Point defects in crystals that contain nitrogen compared by change in volume per atom and distance to the site's neighbours

Here we compare 14 point defects in crystals that contain nitrogen. For each one the table gives the change in volume per atom and distance to the site's neighbours. The values come from SevenNet-0 calculations in SevenNet 0.13.0.

```
crystal,crystal structure,defect,change in volume (%),mean distance to neighbours (Å)
SrSi6N8,Imm2,6.25% C,0.248,1.724
Si3Ge3N8,R-3m,3.12% C,0.597,1.925
Al2GaIn5N8,Cm,10% Ge,-2.080,1.959
Al5GaN6,P31m,16.7% C,2.604,1.978
Ge3N4,P6_3/m,5.56% Ag,1.890,2.034
SiGe5N8,Pm,"Ce-doped, cell of 28 atoms",5.269,2.142
AlBPN,P3m1,"Ge-doped, cell of 36 atoms",2.446,2.192
Si2GeN4,R3m,"Ce-doped, cell of 28 atoms",7.104,2.207
ScAlN2,P3m1,11.1% Cd,2.805,2.270
Cu3Ag3N2,P-4m2,"Cd-doped, cell of 32 atoms",0.225,2.272
TaNb5N6,Pmm2,"O-doped, cell of 24 atoms",-0.076,2.289
TaRuN,P4/nmm,"O-doped, cell of 24 atoms",0.598,2.300
ZrN,I4/mmm,"V-doped, +3% biaxial strain in the (001) plane, cell of 32 atoms",-0.760,2.310
Sc2GaN3,Immm,6.67% Si,4.261,2.489
```

- At the top of the change in volume per atom scale stands Ce-doped Si2GeN4, with 7.104 %. At the bottom stands Al2GaIn5N8 with 10% Ge, with -2.080 %.
- Compare the change in volume per atom with the distance to the site's neighbours. No clear trend links them in this set.
- The mean change in volume per atom is 3.715 % for the 4 crystals that contain germanium and 1.027 % for all others.